# Results for crystals that contain magnesium: minimum direct gaps

The following 11 crystals that contain magnesium were calculated with PBE in GPAW, and the table gives their minimum direct gaps. Geometry relaxation had been carried out with LDA and was not repeated here. The mean atomic mass requires no calculation beyond the formula of each crystal.

```
crystal        structure  mean atomic mass (u)  minimum direct gap (eV)
MgO          zinc blende                  20.2                      3.8
Li6MgCl8           Fm-3m                  23.3                      6.4
MgTiO3               R-3                  24.0                      3.8
MgZnO2             P-4m2                  30.4                      2.1
MgZn3O4             P3m1                  35.6                      1.3
Mg2TiSn3O10           Cm                  38.3                      3.0
MgHgS2               R3m                  72.3                      0.9
MgPbS2               R3m                  73.9                      1.7
Mg5CdTe6              C2                  83.3                      1.2
MgCdTe2             P3m1                  98.0                      1.5
MgPbTeSe            P3m1                 109.5                      1.3
```

There is a tendency for the minimum direct gap to be smaller in crystals whose mean atomic mass is higher, with some exceptions. The tendency does not hold for MgCdTe2 compared with MgHgS2. With a higher mean atomic mass (98.0 u, against 72.3 u for MgHgS2), MgCdTe2 has a larger minimum direct gap, 1.5 eV against 0.9 eV. Of the crystals listed, Li6MgCl8 has the largest minimum direct gap, at 6.4 eV, and MgHgS2 the smallest, at 0.9 eV.